### Crystals that contain oxygen: minimum direct gaps

For 6 crystals that contain oxygen, the minimum direct gaps were calculated with B1WC using VASP. The results are collected in the following table. The mean atomic mass listed in the table is not a calculated result. It follows directly from the chemical formula.

| crystal | structure | mean atomic mass (u) | minimum direct gap (eV) |
|---|---|---|---|
| BaSnO3 | cubic perovskite | 60.81 | 3.0 |
| AlAgO2 | R-3m | 41.71 | 4.2 |
| BaTiO3 | R-3 | 46.64 | 5.2 |
| Ba2TaAlO6 | Fm-3m | 57.86 | 5.1 |
| MgTiO3 | R-3 | 24.03 | 5.2 |
| Ba2TaGaO6 | Fm-3m | 62.13 | 5.4 |

For these crystals, knowing the mean atomic mass gives little indication of the minimum direct gap. The largest minimum direct gap in the table belongs to Ba2TaGaO6, at 5.4 eV. The smallest belongs to BaSnO3, at 3.0 eV.